Data set: densities of crystals of space group Pm-3m that contain sulfur

The data set covers 18 crystals of space group Pm-3m that contain sulfur. Their densities are computed values, from LDA calculations run in CP2K. The mean atomic mass is not a calculated result. It follows directly from the chemical formula.

```
crystal    mean atomic mass (u)  density (g/cm³)
S                          32.1              3.3
Ca3GeS                     45.0              2.7
Mg4Se3S                    45.8              3.9
Mg3PbS4                    51.0              4.3
Ge4SeS3                    58.2              5.0
MgSn3S4                    63.6              4.8
Zn4Se3S                    66.3              6.4
ZnSn3S4                    68.7              5.4
Cd4SeS3                    78.1              6.4
In4SeS3                    79.3              6.0
Sn4SeS3                    81.2              5.7
Cd3PbS4                    84.1              6.7
ZnIn3Se3S                  84.9              6.5
Cd4Se3S                    89.8              7.0
In4Se3S                    91.0              6.5
SnPb3S4                   108.6              7.5
Pb4TeS3                   131.6              8.2
Pb4Te3S                   155.5              8.5
```

The values of density span from 2.7 g/cm³ (Ca3GeS) up to 8.5 g/cm³ (Pb4Te3S). Crystals with a higher mean atomic mass generally also have a higher density, although the pattern is not without exceptions. Sn4SeS3 and Zn4Se3S go against this tendency. The mean atomic mass of Sn4SeS3 is higher (81.2 u compared with 66.3 u), but its density, at 5.7 g/cm³, is lower than the 6.4 g/cm³ of Zn4Se3S. Although the atoms of Sn4SeS3 are heavier than those of Zn4Se3S, each occupies more space (23.802 Å³ against 17.309 Å³), and this is why Sn4SeS3 has the lower density. Users should expect the LDA volumes to be slightly smaller than measured, and the densities therefore slightly too high.